### Overview of distance to the site's neighbours, change in volume per atom and maximum gap near the Fermi level in point defects in crystals that contain zinc

For 14 point defects in crystals that contain zinc, the distance to the site's neighbours, change in volume per atom and maximum gap near the Fermi level were calculated with PBEsol using VASP 6.6.1, and the results are given below.

```
crystal     crystal structure                                                               defect  mean distance to neighbours (Å)  change in volume (%)  max. gap near the Fermi level (eV)
ZnS               zinc blende                                                               25% Br                             2.88                 10.86                               0.341
LiZnSb           half-Heusler                                           Sn-doped, cell of 24 atoms                             2.69                 -0.28                               0.536
Zn2TeS                   P3m1                                                             6.25% Al                             2.61                  1.25                               0.554
ZnCd2Te3                 Imm2                                                             16.7% As                             2.50                 -4.23                               0.718
MgZn3S4                  P3m1                                                               25% As                             2.46                  2.77                               0.405
Zn4SeS3                  P3m1                                                             16.7% As                             2.45                  1.41                               0.217
MgZnCdO3                 P3m1                                            F-doped, cell of 24 atoms                             2.33                  2.08                               0.670
ZnSe                     Imm2  P-doped, −0.75% biaxial strain in the (110) plane, cell of 32 atoms                             2.29                 -0.50                               1.240
ZnSnO3                    R-3                                           Cd-doped, cell of 40 atoms                             2.29                  1.76                               1.344
MgZnO2                     Cm                                           In-doped, cell of 36 atoms                             2.11                  2.43                               1.410
ZnIn2O4                spinel                                                               25% Ge                             2.01                 -2.20                               0.879
ZnO                 rock salt                                           Al-doped, cell of 32 atoms                             1.96                  0.52                               0.710
Zn2Al3InO8                 Cm                                           Ga-doped, cell of 28 atoms                             1.91                  1.18                               1.982
ZnI2O6                   P2_1                                                               25% Si                             1.63                 -5.56                               2.481
```

Most crystals with a larger distance to the site's neighbours show a smaller maximum gap near the Fermi level, although the pattern is not strict. Against this tendency, Cd-doped ZnSnO3 combines a larger distance to the site's neighbours than Al-doped ZnO (2.29 Å against 1.96 Å) with a maximum gap near the Fermi level that is larger (1.344 eV against 0.710 eV). Sn-doped LiZnSb and Zn4SeS3 with 16.7% As also break the tendency: Sn-doped LiZnSb has the larger distance to the site's neighbours, 2.69 Å compared with 2.45 Å, while its maximum gap near the Fermi level of 0.536 eV is larger than the 0.217 eV of Zn4SeS3 with 16.7% As. Averaged over the 4 crystals that contain sulfur, the maximum gap near the Fermi level is 0.379 eV, compared with 1.197 eV for the rest. Of all entries, ZnI2O6 with 25% Si has the largest maximum gap near the Fermi level, 2.481 eV, and Zn4SeS3 with 16.7% As the smallest, 0.217 eV.